# Calculated density and mean nearest-neighbour distance of crystals that contain sulfur

Here we consider 14 crystals that contain sulfur and report their density and mean nearest-neighbour distance, which were calculated at the PBEsol level with the unnamed plane-wave code. The mean atomic mass is not a result of the calculations but follows directly from the chemical formula.

```
crystal	structure	density (g/cm³)	mean atomic mass (u)	mean nearest-neighbour distance (Å)
Ge3Se2S	C2/m	5.5	67.98	2.72
GeSb2Te2S2	I-4m2	5.5	90.78	2.81
In4GeSb2S	I-42m	5.4	100.94	2.68
Zn3Cd3SeS5	Pmm2	5.9	64.39	2.55
Mg3Hg3SeS5	P3m1	5.2	76.16	2.49
PdPt3TeS3	Pm	9.4	114.43	2.35
Zn5TeS4	I-4m2	4.7	58.27	2.36
LiAgS	P4_2/mmc	4.7	48.96	2.57
Nb2SeS	Pmm2	7.6	74.21	2.52
Ba2SrS3	Immm	4.2	76.41	3.07
ZrS2	Pnma	4.9	51.78	2.63
ZnCd2S3	C2	4.7	64.40	2.40
AlInS3	R32	4.1	47.60	2.45
Zr3HfS8	P1	5.1	59.05	2.51
```

In terms of mean nearest-neighbour distance, the table spans from PdPt3TeS3, at 2.35 Å, up to Ba2SrS3, at 3.07 Å. Within this table, the mean atomic mass and the mean nearest-neighbour distance show no clear relation to each other. Consider Mg3Hg3SeS5 and Ba2SrS3: their mean atomic masses nearly coincide (76.16 u and 76.41 u), whereas the mean nearest-neighbour distance is 2.49 Å for the former and 3.07 Å for the latter.